# Volume per atom and density across crystals with the rock-salt structure

Unnamed-code calculations with BLYP gave the volume per atom and density of the 8 crystals with the rock-salt structure set out in the table. No calculation was needed for the mean atomic mass, which is fixed by the formula.

| crystal | volume per atom (Å³) | density (g/cm³) | mean atomic mass (u) |
|---|---|---|---|
| PbTe | 38.21 | 7.3 | 167.40 |
| LaSb | 37.18 | 5.8 | 130.34 |
| TlF | 24.29 | 7.6 | 111.69 |
| BaO | 22.56 | 5.6 | 76.66 |
| SrO | 18.07 | 4.8 | 51.81 |
| CaO | 14.44 | 3.2 | 28.04 |
| TiH | 9.44 | 4.3 | 24.44 |
| MgO | 9.77 | 3.4 | 20.15 |

The largest volume per atom in the table belongs to PbTe (38.21 Å³), and the smallest to TiH (9.44 Å³). Taken across the table, the crystals with the higher mean atomic mass mostly show the larger volume per atom too.

Compare TiH and MgO. Although TiH has the higher mean atomic mass (24.44 u, with 20.15 u for MgO), its volume per atom is smaller, at 9.44 Å³ against 9.77 Å³. Splitting the table, the 4 crystals that contain oxygen average 16.21 Å³ in volume per atom, and the rest average 27.28 Å³.

BLYP usually gives volumes slightly larger than measured, and so densities slightly too low.